Calculations with LDA in Elk 10.4.9 were carried out for 13 crystals of the CsCl type. The resulting density of states near the Fermi level and Fermi velocity are summarized in the table. The crystal structures had previously been relaxed with PBEsol. The column of mean atomic masses is given by the formula of each crystal rather than by the calculations.

| crystal | mean atomic mass (u) | DOS within 0.2 eV of the Fermi level (states/eV per atom) | mean Fermi velocity (×10⁵ m/s) |
|---|---|---|---|
| MgZn | 45 | 0.32 | 13.1 |
| MgTl | 114 | 0.38 | 13.0 |
| LiAg | 57 | 0.30 | 9.0 |
| AlNi | 43 | 0.41 | 7.2 |
| BaZn | 101 | 0.73 | 6.3 |
| NaSr | 55 | 0.77 | 6.0 |
| VCr | 51 | 0.81 | 5.2 |
| LaZn | 102 | 1.01 | 4.4 |
| YIn | 102 | 0.51 | 4.2 |
| MnNi | 57 | 0.86 | 3.4 |
| MgSc | 35 | 1.29 | 2.9 |
| GaCo | 64 | 0.61 | 2.8 |
| ErMg | 96 | 6.02 | 0.6 |

The density of states near the Fermi level is highest for ErMg (6.02 states/eV per atom) and lowest for LiAg (0.30 states/eV per atom). Crystals with a higher Fermi velocity tend to have a lower density of states near the Fermi level.

One deviation is seen for LaZn compared with GaCo: the Fermi velocity is higher for LaZn (4.4 ×10⁵ m/s) than for GaCo (2.8 ×10⁵ m/s), whereas the density of states near the Fermi level of LaZn (1.01 states/eV per atom) is higher than that of GaCo (0.61 states/eV per atom). The 4 crystals that contain magnesium have a mean density of states near the Fermi level of 2.00 states/eV per atom, compared with 0.67 states/eV per atom for the remaining crystals.